Crystals that contain oxygen: band gap and effective electron mass

Table contents: band gap and effective electron mass of 8 crystals that contain oxygen, from LMBJ calculations performed with VASP 6.6.1. Geometries were taken from a preceding r2SCAN relaxation.

| crystal | band gap (eV) | electron mass (mₑ) |
|---|---|---|
| Zn2AlAgSO3 (Cm) | 2.1 | 0.34 |
| SrMgTi2O6 (Fm-3m) | 3.0 | 0.77 |
| SrCd2O3 (Immm) | 1.8 | 0.34 |
| BaHfSb2O8 (P-3m1) | 4.7 | 0.56 |
| BaHfP2O8 (P-3m1) | 6.5 | 0.91 |
| Zn3CdO4 (R-3m) | 2.2 | 0.31 |
| Zn2AlAgS2O2 (Fmm2) | 1.6 | 0.33 |
| Zn2AlAgO4 (I-42m) | 2.0 | 0.39 |

A larger band gap is mostly accompanied by a larger effective electron mass. Zn3CdO4 deviates from this trend: its band gap (2.2 eV) exceeds that of SrCd2O3 (1.8 eV), yet its effective electron mass (0.31 mₑ) is smaller than that of SrCd2O3 (0.34 mₑ). The largest effective electron mass is found for BaHfP2O8, the smallest effective electron mass for Zn3CdO4.